### Elastic constant C12, estimated Vickers hardness and maximum zone-centre phonon frequency without LO shift for a set of crystals that contain aluminium

The table below lists the elastic constant C12, estimated Vickers hardness and maximum zone-centre phonon frequency without LO shift of 7 crystals that contain aluminium, all calculated with MACE-MPA-0 in MACE 0.3.16.

```
crystal,C12 (GPa),estimated Vickers hardness (GPa),"max. phonon at Γ, no LO shift (cm⁻¹)"
AlGa2PN2 (P3m1),65.5,8.54,582.37
Al5SbP4 (I-4),59.4,6.35,404.86
Al2Ga3SbP4 (R3m),49.5,5.42,428.15
Al4Sb3As (P-43m),43.5,4.03,301.57
Al2In4Sb3P3 (P3m1),39.6,3.35,398.64
AlGa4Sb5 (I-4),32.6,3.86,280.93
Al2Ga3InSb6 (P3m1),31.9,3.56,283.80
```

Crystals with a higher elastic constant C12 tend to have a higher maximum zone-centre phonon frequency without LO shift as well, although the trend is not without exceptions. An exception is found in Al5SbP4 and Al2Ga3SbP4, where the crystal with the higher elastic constant C12, Al5SbP4 (59.4 GPa against 49.5 GPa), has the lower maximum zone-centre phonon frequency without LO shift, 404.86 cm⁻¹ against 428.15 cm⁻¹. The mean maximum zone-centre phonon frequency without LO shift is 453.50 cm⁻¹ for the 4 crystals that contain phosphorus and 288.77 cm⁻¹ for all other crystals in the table.